# Project table of point defects in crystals that contain indium with maximum gap near the Fermi level and outward shift of the neighbours

The table below lists the maximum gap near the Fermi level and outward shift of the neighbours of 7 point defects in crystals that contain indium, all calculated with PBEsol in VASP.

| crystal | crystal structure | defect | max. gap near the Fermi level (eV) | mean outward shift of neighbours (Å) |
|---|---|---|---|---|
| AlGa2InO6 | R3 | Al-on-In antisite, cell of 40 atoms | 2.6 | −0.167 |
| InCuO2 | R-3m | O vacancy, cell of 27 atoms | 1.2 | −0.407 |
| Al5InAs6 | Cm | Al vacancy (site 4 of 5), cell of 35 atoms | 1.1 | −0.248 |
| AlInCdO4 | Cm | Al-on-In antisite, −1.6% biaxial strain in the (11-20) plane, cell of 28 atoms | 1.0 | −0.179 |
| Y2ScInN4 | R3m | Sc-on-In antisite, cell of 32 atoms | 0.6 | −0.049 |
| Sc3GaIn3N7 | R3m | N vacancy (site 2 of 7), cell of 41 atoms | 0.4 | 0.075 |
| AlGa2In3N6 | P3m1 | Ga-on-In antisite (site 1 of 3), cell of 36 atoms | 0.3 | −0.160 |

No crystal in the table has a maximum gap near the Fermi level above that of the Al-on-In antisite in AlGa2InO6 (2.6 eV) or below that of the Ga-on-In antisite in AlGa2In3N6 (0.3 eV). Crystals with a larger outward shift of the neighbours tend to have a smaller maximum gap near the Fermi level, though this is a tendency and not a strict rule. Take the Al-on-In antisite in AlGa2InO6 (outward shift of the neighbours −0.167 Å, maximum gap near the Fermi level 2.6 eV) and the Al vacancy in Al5InAs6 (outward shift of the neighbours −0.248 Å, maximum gap near the Fermi level 1.1 eV). The first has the larger outward shift of the neighbours, but its maximum gap near the Fermi level is larger, which goes against the trend.